Using VASP, the lattice parameter c, volume per atom, refractive index and band gap of 6 crystals of space group I-4 that contain sulfur were calculated with PBE. The results are set out in the table below.

```json
[
  {"crystal": "Al2CuAgS4", "c (Å)": 10.586, "volume per atom (Å³)": 20.145, "long-wavelength refractive index": 2.50, "band gap (eV)": 1.59},
  {"crystal": "MgZnCd2S4", "c (Å)": 11.452, "volume per atom (Å³)": 23.701, "long-wavelength refractive index": 2.33, "band gap (eV)": 1.76},
  {"crystal": "InPS4", "c (Å)": 9.144, "volume per atom (Å³)": 26.065, "long-wavelength refractive index": 2.31, "band gap (eV)": 2.36},
  {"crystal": "Sc2CdS4", "c (Å)": 11.482, "volume per atom (Å³)": 27.578, "long-wavelength refractive index": 2.27, "band gap (eV)": 2.37},
  {"crystal": "Al2CdS4", "c (Å)": 10.259, "volume per atom (Å³)": 23.257, "long-wavelength refractive index": 2.24, "band gap (eV)": 2.72},
  {"crystal": "LiZnPS4", "c (Å)": 9.090, "volume per atom (Å³)": 21.922, "long-wavelength refractive index": 2.19, "band gap (eV)": 2.73}
]
```

Here refractive index and band gap put the crystals in exactly opposite orders, without a single exception. No crystal in the table exceeds Al2CuAgS4 in refractive index, which reaches 2.50 there, and none falls below LiZnPS4, at 2.19. The calculations leave open whether each of these crystals can be made, and some of them have so far existed only on paper.